This entry holds the ionisation energy and surface energy of 20 films with (110) faces, as calculated with PBEsol in VASP.

| crystal | crystal structure | film | ionisation energy (eV) | surface energy (J/m²) |
|---|---|---|---|---|
| LiAgTe(110) | half-Heusler | 9.2 Å | 4.4 | 0.30 |
| HgTe(110) | zinc blende | 11.5 Å | 4.8 | 0.19 |
| PbS(110) | rock salt | 12.5 Å | 4.6 | 0.40 |
| ZnSe(110) | zinc blende | 6.1 Å | 5.7 | 0.44 |
| Ga3AsP2(110) | Cmc2_1 | 7.6 Å | 5.4 | 0.71 |
| InSb(110) | zinc blende | 18.4 Å | 4.5 | 0.44 |
| Sc4InN5(110) | I4/mmm | 6.8 Å | 3.9 | 1.22 |
| Cs2NaFeF6(110) | Fm-3m | 12.3 Å | 5.8 | 0.37 |
| GaAs(110) | zinc blende | 18.1 Å | 4.9 | 0.69 |
| GeS2(110) | I-42d | 7.9 Å | 6.6 | 0.59 |
| In2O3(110) | C2/m | 12.7 Å | 6.0 | 1.31 |
| AgGaS2(110) | I-42d | 6.0 Å | 6.0 | 0.44 |
| SiGeO4(110) | C222_1 | 15.0 Å | 8.3 | 0.98 |
| ScAl2InN4(110) | Imma | 6.5 Å | 4.3 | 1.09 |
| Ca2AuBi(110) | Heusler | 5.3 Å | 3.2 | 0.59 |
| Pb3Te2Se(110) | I4/mmm | 6.3 Å | 4.4 | 0.17 |
| CaYAsS(110) | P4/mmm | 5.7 Å | 4.2 | 0.64 |
| AlAs(110) | zinc blende | 10.0 Å | 5.4 | 0.82 |
| GeSe2(110) | I-42d | 12.2 Å | 6.1 | 0.51 |
| LiInO2(110) | I4_1/amd | 6.1 Å | 5.6 | 1.43 |

Of all entries, LiInO2(110) shows the highest surface energy (1.43 J/m²) and Pb3Te2Se(110) the lowest (0.17 J/m²). Knowing the surface energy of a crystal here says little about its ionisation energy. Taking the 3 crystals that contain oxygen separately, their mean surface energy comes to 1.24 J/m², while the others average 0.57 J/m².